## Point defects in crystals that contain aluminium: defect formation energy, density of states near the Fermi level and maximum shift of a host atom

The table lists the defect formation energy, density of states near the Fermi level and maximum shift of a host atom of 16 point defects in crystals that contain aluminium, all calculated with PBE in VASP.

| crystal | crystal structure | defect | defect formation energy (eV) | DOS within 0.4 eV of the Fermi level (states/eV per atom) | max. shift of a host atom (Å) |
|---|---|---|---|---|---|
| Ti2TaAl8Ru | Amm2 | Ta-on-Ti antisite (site 2 of 2), cell of 36 atoms | 0.6 | 0.507 | 0.016 |
| TiAlC2 | R-3m | Ti-on-Al antisite, cell of 28 atoms | -2.5 | 0.406 | 0.028 |
| TiAl3Ni2 | P-3m1 | Ni vacancy, cell of 23 atoms | 1.5 | 0.755 | 0.038 |
| Sc3AlC | Pm-3m | C vacancy, cell of 39 atoms | 1.8 | 0.373 | 0.048 |
| Hf2Al3Cu | R-3m | Cu-on-Al antisite, cell of 24 atoms | 0.6 | 0.758 | 0.077 |
| Al3Co2Ni | P-3m1 | Co vacancy, cell of 35 atoms | 0.8 | 0.523 | 0.085 |
| Ti4AlInN2 | P-6m2 | Ti vacancy (site 1 of 2), cell of 31 atoms | 3.4 | 0.471 | 0.090 |
| MnAl4Cu | I422 | Mn-on-Al antisite, cell of 24 atoms | 0.9 | 0.476 | 0.096 |
| Al4CoNiRu2 | R-3m | Al-on-Co antisite, cell of 32 atoms | 1.6 | 0.334 | 0.115 |
| Mo2AlC | P6_3/mmc | N interstitial, cell of 33 atoms | -0.8 | 0.546 | 0.130 |
| Al5Co | P2/m | Co vacancy, +2% biaxial strain in the (001) plane, cell of 23 atoms | 1.5 | 0.454 | 0.170 |
| Sr5Al9 | R-3m | Al vacancy (11-fold site), cell of 27 atoms | 1.1 | 0.486 | 0.199 |
| Ba5Al5Pb | P-6m2 | Al vacancy (4-fold site), cell of 32 atoms | 1.4 | 0.504 | 0.431 |
| Ta2Nb2Al10CuAg | I4/mmm | Al-on-Nb antisite, cell of 32 atoms | 1.1 | 0.407 | 0.462 |
| AlGaAsN | P3m1 | Al interstitial, cell of 37 atoms | -2.1 | 0.147 | 1.446 |
| Nb2AlC | P6_3/mmc | Nb interstitial, cell of 33 atoms | 3.1 | 0.406 | 1.771 |

The Ti-on-Al antisite in TiAlC2 has the lowest defect formation energy of the set and the Ti vacancy in Ti4AlInN2 the highest, with -2.5 eV and 3.4 eV. The density of states near the Fermi level and the defect formation energy show no clear relation in this table. With almost equal density of states near the Fermi level (0.406 states/eV per atom for the Ti-on-Al antisite in TiAlC2, 0.407 states/eV per atom for the Al-on-Nb antisite in Ta2Nb2Al10CuAg), the two crystals still reach quite different values of defect formation energy, -2.5 eV and 1.1 eV.

All defects here are neutral. Their energies assume that atoms are exchanged with the pure elements.